The calculations cover 15 crystals of space group Immm that contain oxygen. They were run with LDA in SIESTA. The table collects the resulting band gap and volume per atom. The mean atomic mass is not a calculated result. It follows directly from the formula.

| crystal | band gap (eV) | volume per atom (Å³) | mean atomic mass (u) |
|---|---|---|---|
| Ba2PdO3 | 0.0 | 16.648 | 71.51 |
| Hf3TiO8 | 2.6 | 11.596 | 59.28 |
| HfNb3O8 | 0.0 | 11.661 | 48.77 |
| MoSn3O8 | 0.0 | 12.043 | 48.34 |
| K2PdO2 | 1.4 | 16.046 | 43.32 |
| GaO | 1.8 | 13.220 | 42.86 |
| NbVSn2O8 | 0.0 | 11.469 | 42.44 |
| SiGeSn2O8 | 1.2 | 10.298 | 38.84 |
| Ge3SnO8 | 0.9 | 10.103 | 38.72 |
| TiNb3O8 | 0.0 | 11.159 | 37.88 |
| Zr3TiO8 | 2.5 | 11.889 | 37.46 |
| V2MoSnO8 | 0.0 | 10.578 | 37.04 |
| Ca2CuO3 | 0.0 | 11.847 | 31.95 |
| Na2NiO2 | 0.4 | 11.650 | 27.33 |
| AlO | 1.6 | 12.206 | 21.49 |

The mean band gap is 1.7 eV for the 3 crystals that contain titanium. It is 0.6 eV for the others. For these crystals, the band gap and the volume per atom appear unrelated. A caution applies here. The calculations say nothing about whether each crystal can be made. Some are known only on paper.